# Defect formation energy and outward shift of the neighbours across point defects in crystals that contain oxygen

This memo reports defect formation energy and outward shift of the neighbours for 13 point defects in crystals that contain oxygen. All values come from PET-OMat-S calculations in UPET.

| crystal | crystal structure | defect | defect formation energy (eV) | mean outward shift of neighbours (Å) |
|---|---|---|---|---|
| SiGeSn2O8 | I-4 | Si-on-Sn antisite (4-fold site), cell of 24 atoms | −1.0 | −0.253 |
| In3BiO6 | R3 | In vacancy (site 1 of 3), cell of 29 atoms | 5.4 | 0.216 |
| Al2O3 | R3m | O vacancy (site 1 of 3), cell of 34 atoms | 0.8 | −0.122 |
| Ca2Pt3O8 | R-3m | Ca vacancy, cell of 25 atoms | 7.8 | 0.102 |
| MgZn2O3 | P2/m | Zn vacancy (site 3 of 3), cell of 47 atoms | 3.7 | 0.136 |
| Sr2ZrSnO6 | I4/m | Zr vacancy, cell of 39 atoms | 16.1 | 0.118 |
| AlGaO3 | Cm | Al vacancy (6-fold site), cell of 29 atoms | 12.0 | 0.252 |
| LiO | P6_3/mmc | Li vacancy (site 2 of 2), cell of 31 atoms | 3.4 | 0.017 |
| MgZnCd2O4 | Pm | Mg-on-Zn antisite, cell of 32 atoms | −2.4 | −0.013 |
| KNaSb2O6 | R3 | Sb vacancy (site 1 of 2), cell of 29 atoms | 12.2 | 0.206 |
| SrLaGaO4 | Imm2 | Ga-on-Sr antisite, −1.5% biaxial strain in the (100) plane, cell of 35 atoms | 4.4 | −0.009 |
| InAgO2 | R-3m | Ag vacancy, cell of 27 atoms | 1.2 | 0.027 |
| Al3InO6 | R-3 | In-on-Al antisite (site 2 of 2), cell of 30 atoms | 4.9 | 0.168 |

The defect formation energy and the outward shift of the neighbours mostly increase together across the table. The Zr vacancy in Sr2ZrSnO6 and the In vacancy in In3BiO6 go the other way. The Zr vacancy in Sr2ZrSnO6 has the higher defect formation energy, 16.1 eV against 5.4 eV, and still its outward shift of the neighbours is smaller, 0.118 Å against 0.216 Å. The Zr vacancy in Sr2ZrSnO6 tops the table in defect formation energy with 16.1 eV. The Mg-on-Zn antisite in MgZnCd2O4 sits at the bottom with −2.4 eV. The defects carry no charge. Their energies assume that atoms are exchanged with the pure elements.